**Maximum atomic spin moment and band gap for crystals that contain lithium**

The maximum atomic spin moment and band gap of 9 crystals that contain lithium in this table come from r2SCAN calculations in VASP 6.6.1. Atomic positions and cells were first relaxed with PBEsol.

| crystal | max. spin moment of an atom (μB) | band gap (eV) |
|---|---|---|
| LiMnO2 (P-1) | 3.61 | 1.6 |
| Li2CoGeO4 (P2/m) | 2.63 | 1.1 |
| Li2FeO3 (Cmc2_1) | 3.05 | 0.7 |
| LiCrPBr (P3m1) | 3.16 | 0.7 |
| NaLiMn4S8 (F-43m) | 3.42 | 0.0 |
| LiTbSi (half-Heusler) | 5.85 | 0.0 |
| LiTbBi (half-Heusler) | 5.58 | 0.0 |
| LiTbIn (half-Heusler) | 5.87 | 0.0 |
| LiTbSn (half-Heusler) | 5.78 | 0.0 |

The maximum atomic spin moment is largest for LiTbIn, at 5.87 μB, and smallest for Li2CoGeO4, at 2.63 μB. Crystals with a larger maximum atomic spin moment mostly have a smaller band gap. The trend fails for LiMnO2 against Li2FeO3. Maximum atomic spin moment: 3.61 μB and 3.05 μB. Band gap: 1.6 eV and 0.7 eV. So LiMnO2 has the larger maximum atomic spin moment, yet its band gap is larger. Mean maximum atomic spin moment: 5.77 μB for the 4 crystals that contain terbium, 3.17 μB for the rest.